### Formation energy, Poisson's ratio and Debye temperature of crystals that contain hafnium

The following table covers 20 crystals that contain hafnium. Their formation energy, Poisson's ratio and Debye temperature are not measured values but results of PBEsol calculations that I carried out with the unnamed code.

| crystal | structure | formation energy (eV/atom) | Poisson's ratio | elastic Debye temperature (K) |
|---|---|---|---|---|
| BaSrHfTiO6 | Pmmm | −3.3069 | 0.2502 | 546.33 |
| ZrHf3N4 | Cmmm | −1.8935 | 0.2562 | 533.15 |
| Y4HfN5 | I4/m | −1.8849 | 0.2014 | 605.49 |
| Hf3TiN4 | Cmmm | −1.8670 | 0.2449 | 560.34 |
| Hf2TiTaN4 | I-4m2 | −1.6790 | 0.2627 | 556.34 |
| HfTi2NbN4 | P-6m2 | −1.6770 | 0.2690 | 661.42 |
| HfTi2CN2 | P3m1 | −1.5791 | 0.2187 | 719.51 |
| Hf2NbCN2 | P3m1 | −1.4450 | 0.2332 | 575.14 |
| HfTaNb2N4 | P-6m2 | −1.4196 | 0.2445 | 623.97 |
| HfNbN2 | Pmm2 | −1.3889 | 0.2403 | 598.11 |
| HfWN | P3m1 | −0.7791 | 0.2764 | 415.96 |
| Y2HfB6 | R-3m | −0.7470 | 0.1371 | 764.43 |
| HfTaNb2C4 | P4/mmm | −0.7464 | 0.2124 | 658.71 |
| ZrHf3Al2C2 | P3m1 | −0.7281 | 0.1947 | 449.53 |
| ZrHfSi4 | P-1 | −0.7142 | 0.2021 | 513.18 |
| HfMnIrGe | F-43m | −0.4505 | 0.3445 | 320.41 |
| HfTa2SiC4 | P3m1 | −0.0070 | 0.3513 | 363.45 |
| Hf2GeSn | R3m | −0.0056 | 0.3197 | 233.52 |
| HfVMo2 | P2/m | 0.0454 | 0.3687 | 303.79 |
| HfTa | Cmmm | 0.1597 | 0.3851 | 195.12 |

The table shows a general trend of lower Poisson's ratios in crystals with higher Debye temperatures. Compared with ZrHf3Al2C2, HfTi2NbN4 has a higher Debye temperature, 661.42 K against 449.53 K. Its Poisson's ratio, however, is higher: 0.2690 for HfTi2NbN4 and 0.1947 for ZrHf3Al2C2. HfTa has the highest Poisson's ratio in the table, at 0.3851, while Y2HfB6 has the lowest, at 0.1371. These calculations say nothing about whether every crystal listed can be made, and some exist only on paper.